### Calculated electron affinity, minimum direct gap, ionisation energy and surface energy of films that contain tellurium

We calculated the electron affinity, minimum direct gap, ionisation energy and surface energy of 14 films that contain tellurium with PBE, using VASP. The values are collected below.

| crystal | crystal structure | film | electron affinity (eV) | minimum direct gap (eV) | ionisation energy (eV) | surface energy (J/m²) |
|---|---|---|---|---|---|---|
| Rb2TeCl6(111) | Fm-3m | 6.1 Å | 3.438 | 2.995 | 6.21 | 0.05 |
| MgZn3Te2S2(11-20) | P3m1 | 4.2 Å | 3.006 | 2.756 | 5.76 | 0.20 |
| Mg2ZnTe2S(11-20) | P3m1 | 4.3 Å | 3.259 | 2.549 | 5.80 | 0.14 |
| ZnCd3Te2Se2(11-20) | P3m1 | 4.4 Å | 3.485 | 2.261 | 5.75 | 0.12 |
| Zn5Te2Se2S(11-20) | R3m | 6.2 Å | 3.710 | 1.834 | 5.54 | 0.26 |
| CaTiTeO2(11-20) | P3m1 | 3.7 Å | 3.115 | 1.696 | 4.73 | 0.27 |
| Cd5Te2Se2S(11-20) | R3m | 8.9 Å | 4.236 | 1.328 | 5.56 | 0.20 |
| Sn3TeSe2(11-20) | P-3m1 | 4.4 Å | 3.617 | 1.314 | 4.79 | 0.14 |
| In2Te3(11-20) | R-3m | 4.3 Å | 4.333 | 1.208 | 5.48 | 0.08 |
| Sn4PbTe4Se(100) | I4mm | 4.5 Å | 3.724 | 1.039 | 4.71 | 0.14 |
| InTe(101) | I4/mcm | 11.0 Å | 4.169 | 0.818 | 4.65 | 0.29 |
| GeSn4Te4Se(11-20) | R3m | 8.8 Å | 3.987 | 0.747 | 4.61 | 0.19 |
| Y2Te2O(11-20) | P-6m2 | 6.0 Å | 3.566 | 0.722 | 4.29 | 0.44 |
| Sn3Te2(010) | P2_1/m | 4.0 Å | 4.335 | 0.289 | 4.62 | 0.14 |

Sn3Te2(010) has the largest electron affinity, at 4.335 eV. MgZn3Te2S2(11-20) has the smallest, at 3.006 eV. Sorting by minimum direct gap roughly reverses the order by electron affinity: a larger minimum direct gap mostly goes with a smaller electron affinity. Cd5Te2Se2S(11-20) goes against this tendency. Its minimum direct gap is larger than that of Y2Te2O(11-20) (1.328 eV against 0.722 eV), yet its electron affinity is larger (4.236 eV against 3.566 eV). A further case is In2Te3(11-20) against GeSn4Te4Se(11-20): minimum direct gap of 1.208 eV for In2Te3(11-20) and 0.747 eV for GeSn4Te4Se(11-20), so In2Te3(11-20) has the larger minimum direct gap, whereas the electron affinity of In2Te3(11-20) is larger (4.333 eV against 3.987 eV).